## The outward shift of the neighbours, maximum shift of a host atom and defect formation energy of point defects in crystals that contain platinum

For this report I calculated the outward shift of the neighbours, maximum shift of a host atom and defect formation energy of 14 point defects in crystals that contain platinum, using PET-OMat-S in UPET, and the results are gathered in the table below.

```
crystal,crystal structure,defect,mean outward shift of neighbours (Å),max. shift of a host atom (Å),defect formation energy (eV)
YPt3,Cu3Au type,"Y vacancy, cell of 31 atoms",-0.09,0.09,1.38
InPt5Pb,P4/mmm,"In vacancy, cell of 27 atoms",-0.09,0.09,2.30
TiPtSi,Pnma,"Si vacancy, cell of 23 atoms",-0.08,0.13,2.47
Pt,fcc,"Pt vacancy, cell of 26 atoms",-0.07,0.07,0.76
Ni2Pt,Immm,"Pt vacancy, cell of 26 atoms",-0.06,0.07,1.84
YPtBi,half-Heusler,"Pt vacancy, cell of 23 atoms",-0.06,0.08,1.70
Zr6Ga2Pt,P-62m,"Pt-on-Ga antisite, cell of 27 atoms",-0.05,0.16,-0.37
MgPtO2,R-3m,"Pt-on-Mg antisite, cell of 28 atoms",-0.04,0.07,2.78
AlCuPt2,Pmmm,"Cu vacancy, +1% biaxial strain in the (100) plane, cell of 31 atoms",-0.03,0.04,1.09
FeNiPt2,P4/mmm,"Ni vacancy, cell of 31 atoms",-0.02,0.02,1.41
PtIrMo6,Pm-3,"Ir-on-Pt antisite, cell of 32 atoms",-0.01,0.01,0.03
Pt2SiGe,Pmma,"Si-on-Pt antisite (next to 2 Ge and 4 Si), cell of 32 atoms",0.00,0.17,2.79
Al2Pt,antifluorite,"Al vacancy, cell of 23 atoms",0.06,0.06,2.19
PtSb2,Pa-3,"Sb-on-Pt antisite, cell of 48 atoms",0.23,0.23,0.89
```

Knowing the maximum shift of a host atom of a crystal in this table does not say much about its defect formation energy. The maximum shift of a host atom ranges from 0.01 Å for the Ir-on-Pt antisite in PtIrMo6 up to 0.23 Å for the Sb-on-Pt antisite in PtSb2. Only neutral defects are considered, and their energies assume that atoms are exchanged with the pure elements.